For 11 crystals of four elements, the density, formation energy and mean nearest-neighbour distance were calculated with SevenNet-l3i5 using SevenNet. The results are collected in the following table. Whether each of these crystals can be made is not settled by such calculations, and several exist only on paper.

| crystal | density (g/cm³) | formation energy (eV/atom) | mean nearest-neighbour distance (Å) |
|---|---|---|---|
| PdRu3Si3Ge (Pm) | 8.216 | -0.5171 | 2.4465 |
| Al10GaInAs12 (Amm2) | 3.882 | -0.4662 | 2.4894 |
| La3Ti2N3O4 (I-4m2) | 6.337 | -2.5264 | 2.1554 |
| Ga6InSb5As2 (R3m) | 5.343 | -0.1584 | 2.6119 |
| Ba3CaNb2O9 (P-3m1) | 5.635 | -2.8962 | 2.2078 |
| BaTi2PbO6 (P4/mmm) | 6.940 | -2.6838 | 2.1589 |
| YAlGaN3 (P2_1) | 4.789 | -1.1326 | 1.9744 |
| TiZnGaIr (F-43m) | 10.710 | -0.5054 | 2.6633 |
| SrCa3Al6O13 (R3m) | 2.682 | -3.0390 | 1.8878 |
| Sc3GaIn2N6 (C2/m) | 6.095 | -0.8459 | 2.2250 |
| SiGe2SnO8 (P3) | 3.052 | -1.7991 | 1.7123 |

The largest mean nearest-neighbour distance in the table belongs to TiZnGaIr, at 2.6633 Å. The smallest belongs to SiGe2SnO8, at 1.7123 Å. On the whole, the mean nearest-neighbour distance is larger where the formation energy is higher, though the tendency is not strict. Comparing YAlGaN3 with Ba3CaNb2O9 gives a counterexample. The formation energy is higher for YAlGaN3 (-1.1326 eV/atom against -2.8962 eV/atom), while the mean nearest-neighbour distance is smaller (1.9744 Å against 2.2078 Å).